The table lists the maximum atomic spin moments of 18 crystals that contain oxygen, calculated with LDA in SIESTA 5.4.2. The column for mean atomic mass follows directly from each formula and involves no calculation of the crystal.

| crystal | mean atomic mass (u) | max. spin moment of an atom (μB) |
|---|---|---|
| Li8VO6 (R-3) | 13.5 | 0.9 |
| Li4Cr3NiO8 (R-3m) | 23.2 | 2.5 |
| VFeO4 (Cmmm) | 28.5 | 1.4 |
| MgNiO2 (R-3m) | 28.7 | 1.5 |
| MgCoO2 (Pmmm) | 28.8 | 2.2 |
| Ti2NbVO8 (C2/m) | 30.6 | 1.3 |
| V3MoO8 (Immm) | 31.4 | 0.0 |
| RbVMnO6 (Imma) | 31.9 | 0.9 |
| TiFe2O4 (spinel) | 31.9 | 3.5 |
| MnNiO3 (R-3) | 32.3 | 2.3 |
| MgCu3O4 (P4/mmm) | 34.9 | 0.1 |
| MnAsO3 (R3m) | 35.6 | 3.5 |
| HfTi2VO8 (P2) | 37.8 | 0.8 |
| HfV3O8 (C2/m) | 38.3 | 1.0 |
| Cr2CuAgO4 (C2/m) | 42.4 | 2.7 |
| HfVIrWO8 (Pmmm) | 61.1 | 1.3 |
| Cr2WMoPb4O12 (I4/mmm) | 70.2 | 2.3 |
| CoPt3O6 (Cmmm) | 74.0 | 2.5 |

The 8 crystals that contain vanadium have a mean maximum atomic spin moment of 0.9 μB. The others average 2.3 μB. In this table, the maximum atomic spin moment and the mean atomic mass show no clear relation. Caveat: these results do not establish that every crystal here can be made. Some exist only on paper.